### Crystals that contain arsenic: maximum atomic spin moments

We calculated the maximum atomic spin moments of 7 crystals that contain arsenic. The method was PBEsol. The program was GPAW. The results are collected in the table below. The mean atomic mass was not computed by the program. It is simply worked out from the formula.

```
crystal             max. spin moment of an atom (μB)  mean atomic mass (u)
AlFe2As3O9 (Cmmm)                                2.1                 33.83
NiAs2O6 (P-31m)                                  1.6                 33.84
VAsH (Cmmm)                                      1.1                 42.29
MnCrNi2As2 (Pm)                                  2.9                 62.36
MnCoAs (P4/nmm)                                  2.9                 62.93
YVAs2 (P4/mmm)                                   1.8                 72.42
CrFeOs2Sb6As2 (Cm)                               2.0                114.06
```

We looked for a connection between the maximum atomic spin moment and the mean atomic mass. In this table, none is clearly visible.